# Point defects in crystals that contain indium: maximum shift of a host atom, outward shift of the neighbours and defect formation energy

Here we give the maximum shift of a host atom, outward shift of the neighbours and defect formation energy of 10 point defects in crystals that contain indium. The values come from SevenNet-0 calculations in SevenNet 0.13.0.

```
crystal,crystal structure,defect,max. shift of a host atom (Å),mean outward shift of neighbours (Å),defect formation energy (eV)
Al2InN3,P6_3mc,"Al vacancy (site 1 of 2), cell of 35 atoms",0.41,0.36,8.181
In2O3,Ia-3,"In vacancy (site 1 of 2), cell of 39 atoms",0.25,0.24,7.754
Sc2AlInO6,R3,"In vacancy, cell of 39 atoms",0.29,0.14,7.151
ScAl2InO6,R3,"In vacancy, cell of 39 atoms",0.19,0.14,7.146
MgAlInO4,R3m,"O vacancy (next to 3 In and 1 Mg), cell of 27 atoms",0.17,-0.01,5.133
Sc5InN6,P-3m1,"In-on-Sc antisite (site 3 of 3), cell of 36 atoms",0.05,0.05,4.184
In2Ni3S2,R-3m,"In vacancy (8-fold site), cell of 27 atoms",0.09,0.07,1.246
In4Sb3As,P-43m,"As-on-In antisite, cell of 32 atoms",0.13,-0.11,0.708
Ta6InPb,Pm-3,"In-on-Pb antisite, cell of 32 atoms",0.00,0.00,-0.502
Al2GaInO6,R3,"Ga-on-In antisite, cell of 40 atoms",0.17,-0.11,-0.816
```

Of all crystals here, the Al vacancy in Al2InN3 has the highest defect formation energy. Its value is 8.181 eV. The lowest defect formation energy belongs to the Ga-on-In antisite in Al2GaInO6, with −0.816 eV. In most cases, a crystal with a higher defect formation energy also has a larger outward shift of the neighbours. This is a tendency, not a law. The In vacancy in In2Ni3S2 and the O vacancy in MgAlInO4 are a counterexample. With 5.133 eV against 1.246 eV, the O vacancy in MgAlInO4 has the higher defect formation energy. But its outward shift of the neighbours is smaller: −0.01 Å, against 0.07 Å for the In vacancy in In2Ni3S2. These are neutral defects. The energies are given for atoms exchanged with the pure elements.